## Calculated elastic constant C13, elastic constant C33 and elastic constant C12 for crystals of three elements

Below are the elastic constant C13, elastic constant C33 and elastic constant C12 of 10 crystals of three elements. We calculated them with PBEsol, using the unnamed code.

| crystal | structure | C13 (GPa) | C33 (GPa) | C12 (GPa) |
|---|---|---|---|---|
| LiNbBr3 | P6_3/mmc | 10.6 | 53.8 | 33.35 |
| NaGaTe2 | I4/mcm | 10.6 | 74.3 | 27.10 |
| Zn6TeSe5 | P3m1 | 35.6 | 119.4 | 46.27 |
| HfGeSe4 | I4_1/a | 50.8 | 132.3 | 66.49 |
| Mg3SeO6 | R-3 | 85.5 | 229.5 | 80.60 |
| Ni3Sn2P2 | R-3m | 85.7 | 189.4 | 95.43 |
| HfTiC2 | P4/mmm | 106.6 | 545.3 | 151.65 |
| Al5AsN4 | I-4 | 126.1 | 244.2 | 96.87 |
| NiRuGe | P4/nmm | 182.2 | 343.3 | 234.51 |
| Ta2WN3 | P-6m2 | 227.7 | 767.5 | 202.81 |

Here elastic constant C13 and elastic constant C12 mostly rise together. A higher elastic constant C13 usually comes with a higher elastic constant C12. Al5AsN4 and HfTiC2 break the pattern. With 126.1 GPa against 106.6 GPa, Al5AsN4 has the higher elastic constant C13. Its elastic constant C12 of 96.87 GPa is lower than the 151.65 GPa of HfTiC2. The elastic constant C12 ranges from 27.10 GPa for NaGaTe2 to 234.51 GPa for NiRuGe.